The table below lists the outward shift of the neighbours, defect formation energy and maximum shift of a host atom of 20 point defects in crystals that contain aluminium, all calculated with SevenNet-l3i5 in SevenNet.

```
crystal	crystal structure	defect	mean outward shift of neighbours (Å)	defect formation energy (eV)	max. shift of a host atom (Å)
Y3AlN4	P-43m	N vacancy, cell of 31 atoms	0.393	3.13	0.39
Al2Ga3InP6	Pm	Al vacancy (site 1 of 2), cell of 23 atoms	0.350	3.45	0.89
AlGa3O6	Cm	Al vacancy, cell of 39 atoms	0.275	12.02	0.52
AlInO3	R3m	Al vacancy, cell of 34 atoms	0.252	10.89	0.35
Na7Al3O8	P-1	Na vacancy (site 4 of 7), cell of 35 atoms	0.190	2.91	0.30
MgAlInO4	R3m	In-on-Al antisite, cell of 28 atoms	0.186	4.18	0.20
Ti3AlO6	R3	Ti vacancy (site 1 of 3), cell of 39 atoms	0.156	1.85	0.22
GaAlN2	P3m1	Ga vacancy, cell of 35 atoms	0.140	7.54	0.22
Al2SbAs	P-4m2	Al-on-As antisite, cell of 32 atoms	0.083	2.15	0.09
AlGaIn2N4	Pm	Ga-on-Al antisite, cell of 32 atoms	0.067	1.64	0.07
Al6CuRu5	Cmmm	Ru vacancy (site 1 of 3), cell of 23 atoms	0.017	1.03	0.06
La3Al11	Immm	Al vacancy (10-fold site), cell of 27 atoms	-0.048	0.29	0.28
AlGa2N3	P6_3mc	N vacancy (next to 3 Al and 1 Ga), cell of 35 atoms	-0.055	5.77	0.29
Hf2Al3	Fdd2	Al vacancy (11-fold site), cell of 29 atoms	-0.058	1.01	0.38
Al3Ga2Sb2As3	Cm	Al-on-Sb antisite (next to 3 Al and 1 Ga), cell of 30 atoms	-0.059	1.55	0.09
ZnAlGaO4	R3m	Ga-on-Zn antisite, cell of 28 atoms	-0.088	-0.06	0.12
AlIn2N3	P3m1	N vacancy (site 2 of 6), cell of 35 atoms	-0.150	1.25	0.21
AlInCdO4	R3m	Al-on-In antisite, cell of 28 atoms	-0.185	-2.58	0.20
AlInCdS4	–	S vacancy (next to 3 Cd and 1 In), sheet, cell of 27 atoms	-0.199	0.94	0.95
Al4PN3	Pm	N-on-P antisite, +1.5% biaxial strain in the (001) plane, cell of 32 atoms	-0.277	-2.31	0.31
```

Of the crystals in the table, the Al vacancy in AlGa3O6 had the highest defect formation energy, at 12.02 eV, and the Al-on-In antisite in AlInCdO4 the lowest defect formation energy, at −2.58 eV. The outward shift of the neighbours and the defect formation energy mostly rose together: crystals with a larger outward shift of the neighbours generally showed a higher defect formation energy. Comparing the Ti vacancy in Ti3AlO6 with the N vacancy in AlGa2N3 went against the tendency: the outward shift of the neighbours of the Ti vacancy in Ti3AlO6 was larger (0.156 Å against −0.055 Å), yet its defect formation energy was lower (1.85 eV against 5.77 eV). A further deviation appeared when the N vacancy in Y3AlN4 was compared with the Ga vacancy in GaAlN2. The defect formation energy of the N vacancy in Y3AlN4 came out lower (3.13 eV against 7.54 eV), although the N vacancy in Y3AlN4 had the larger outward shift of the neighbours (0.393 Å against 0.140 Å).